## Results: substitution energy, change in volume per atom, distance to the site's neighbours and maximum gap near the Fermi level for oxygen-doped crystals

I ran PBE calculations in VASP 6.6.1 for 16 oxygen-doped crystals and collected their substitution energy, change in volume per atom, distance to the site's neighbours and maximum gap near the Fermi level in the table below.

| crystal | crystal structure | defect | substitution energy (eV) | change in volume (%) | mean distance to neighbours (Å) | max. gap near the Fermi level (eV) |
|---|---|---|---|---|---|---|
| Ga5InN6 | Cm | O-doped, cell of 36 atoms | -1.614 | 0.837 | 2.100 | 0.98 |
| Ge3N4 | I-43d | O-doped, cell of 28 atoms | -0.725 | 2.067 | 1.955 | 1.07 |
| Hf2SN2 | P6_3/mmc | O-doped, cell of 30 atoms | -2.027 | 0.058 | 2.175 | 1.04 |
| Sc4InN5 | C2/m | O-doped, cell of 30 atoms | -2.773 | -0.146 | 2.328 | 0.81 |
| Al4PN3 | Pm | O-doped, +1.5% biaxial strain in the (001) plane, cell of 32 atoms | -0.905 | 0.660 | 2.046 | 0.24 |
| Sc5AlN6 | C2/m | O-doped, cell of 24 atoms | -2.917 | -0.461 | 2.274 | 0.35 |
| Sc3InN4 | Fmmm | O-doped, cell of 32 atoms | -2.763 | -0.225 | 2.334 | 0.83 |
| Sr2NCl | R-3m | O-doped, cell of 28 atoms | -2.867 | -1.211 | 2.661 | 1.87 |
| Al2Ga3InN6 | Cm | O-doped, cell of 24 atoms | -1.295 | 1.315 | 2.086 | 1.24 |
| AlN | P6_3/mmc | O-doped, cell of 32 atoms | 0.219 | 1.356 | 2.049 | 3.00 |
| BN | wurtzite | O-doped, cell of 36 atoms | 3.078 | 0.695 | 1.678 | 5.07 |
| Sc2InN3 | P-3m1 | O-doped, cell of 24 atoms | -2.534 | -0.027 | 2.346 | 1.06 |
| CsCl | CsCl type | O-doped, cell of 32 atoms | 3.286 | -1.401 | 3.545 | 3.45 |
| Si3Ge3N8 | R-3m | O-doped, cell of 28 atoms | -1.172 | 1.011 | 2.025 | 1.60 |
| GaAlN2 | P-4m2 | O-doped, cell of 32 atoms | -0.747 | 1.101 | 2.015 | 2.32 |
| YScGaN3 | P3m1 | O-doped, −3% biaxial strain in the (0001) plane, cell of 24 atoms | -2.975 | 0.562 | 2.319 | 0.73 |

As a rule in this table, a higher substitution energy goes together with a larger maximum gap near the Fermi level. An exception is O-doped Al4PN3: its substitution energy is higher than that of O-doped Sr2NCl (-0.905 eV against -2.867 eV), yet its maximum gap near the Fermi level is smaller (0.24 eV against 1.87 eV). I get the highest substitution energy for O-doped CsCl, at 3.286 eV, and the lowest substitution energy for O-doped YScGaN3, at -2.975 eV. The 5 crystals that contain scandium have a mean substitution energy of -2.792 eV, the others one of -0.434 eV.

All defects here are neutral. Energies refer to atoms exchanged with the pure elements.